### Computed distance to the site's neighbours and substitution energy for mercury-doped crystals

The table below lists the distance to the site's neighbours and substitution energy of 13 mercury-doped crystals, calculated with PBE in VASP.

```
crystal       crystal structure                      defect  mean distance to neighbours (Å)  substitution energy (eV)
LaTl3                Cu3Au type  Hg-doped, cell of 32 atoms                             3.44                     -0.01
Cu3AgO2                    R-3m  Hg-doped, cell of 24 atoms                             2.68                      0.18
InAuTeSe                    R3m  Hg-doped, cell of 28 atoms                             2.88                      0.34
AlGa2In2Sb5                  Cm  Hg-doped, cell of 30 atoms                             2.82                      0.67
Al4Ga4Sb5As3                 Cm  Hg-doped, cell of 32 atoms                             2.73                      0.88
AlGaSbAs                     Cm  Hg-doped, cell of 32 atoms                             2.73                      0.93
Al3GaSb4                    R3m  Hg-doped, cell of 32 atoms                             2.80                      0.93
Al2GaSb3                   P3m1  Hg-doped, cell of 24 atoms                             2.80                      0.96
GaIn3As4                    R3m  Hg-doped, cell of 32 atoms                             2.65                      1.22
AlAgSe2                   I-42d  Hg-doped, cell of 32 atoms                             2.67                      2.54
ZnO                 zinc blende  Hg-doped, cell of 32 atoms                             2.27                      2.79
Sc2AlGaIn2N6               Pmm2  Hg-doped, cell of 24 atoms                             2.41                      3.21
GaN                 zinc blende  Hg-doped, cell of 32 atoms                             2.24                      4.94
```

The substitution energy ranges from -0.01 eV for Hg-doped LaTl3 up to 4.94 eV for Hg-doped GaN. As a rule, the higher the substitution energy, the smaller the distance to the site's neighbours, though not without exceptions. Not every pair follows this. For Hg-doped Al3GaSb4 and Hg-doped Cu3AgO2 the substitution energy is 0.93 eV and 0.18 eV, and the distance to the site's neighbours is 2.80 Å and 2.68 Å, so Hg-doped Al3GaSb4 has the higher substitution energy but the larger distance to the site's neighbours. The defect energies are for neutral defects, with atoms exchanged with the pure elements.